### Mean nearest-neighbour distance and surface energy in films that contain platinum

I ran SevenNet-0 calculations in SevenNet 0.13.0 for 20 films that contain platinum, and the table collects the resulting mean nearest-neighbour distance and surface energy.

```
crystal            crystal structure    film  mean nearest-neighbour distance (Å)  surface energy (J/m²)
Al6CuPt2(100)                 I4/mmm   8.3 Å                               2.4945                   1.06
MnCoNiPt(110)                   Pmm2   8.5 Å                               2.4438                   1.20
FeHgPt2(110)                  P4/mmm   8.1 Å                               2.6120                   0.60
PdPtSi2(100)                  Pmn2_1   3.5 Å                               2.3981                   1.07
AuPt(11-20)                     R-3m   5.6 Å                               2.6835                   1.42
Al6NiCuPt2(11-20)               P3m1   8.3 Å                               2.4733                   1.01
PtBi(10-10)                NiAs type  11.3 Å                               2.8232                   0.46
PtS2(001)                       Pnnm   3.7 Å                               2.2063                   0.14
MnFe3NiPt(110)                  P4mm   3.6 Å                               2.4008                   1.50
Co2NiPt3(100)                   C2/m   6.5 Å                               2.5846                   1.70
Al2NiCuPt(11-20)                P3m1   6.1 Å                               2.4482                   1.31
CoNi2PtSi4(100)               P2_1/m   7.7 Å                               2.3071                   1.02
Pt3O4(111)                     Pm-3n   4.8 Å                               1.9360                   1.03
CuPt(10-10)                     R-3m   3.9 Å                               2.5587                   1.71
PtIrGe2(100)                  Pmn2_1   3.7 Å                               2.5045                   0.93
SrCaCdPt2(010)                  Imm2   5.8 Å                               2.7552                   0.73
In2Pt(111)              antifluorite  11.2 Å                               2.7880                   0.52
HfPtBi(110)                     I4mm   4.8 Å                               2.7451                   0.76
Fe2Ni9Pt(0001)                 P-3m1  18.6 Å                               2.4766                   1.90
AlPt3(111)                Cu3Au type   6.7 Å                               2.7275                   1.47
```

Fe2Ni9Pt(0001) has the highest surface energy here (1.90 J/m²), while PtS2(001) sits at the other end with 0.14 J/m². There is no obvious pattern connecting the surface energy with the mean nearest-neighbour distance in this set. The 7 crystals that contain nickel average 1.38 J/m² in surface energy. The remaining ones average 0.92 J/m².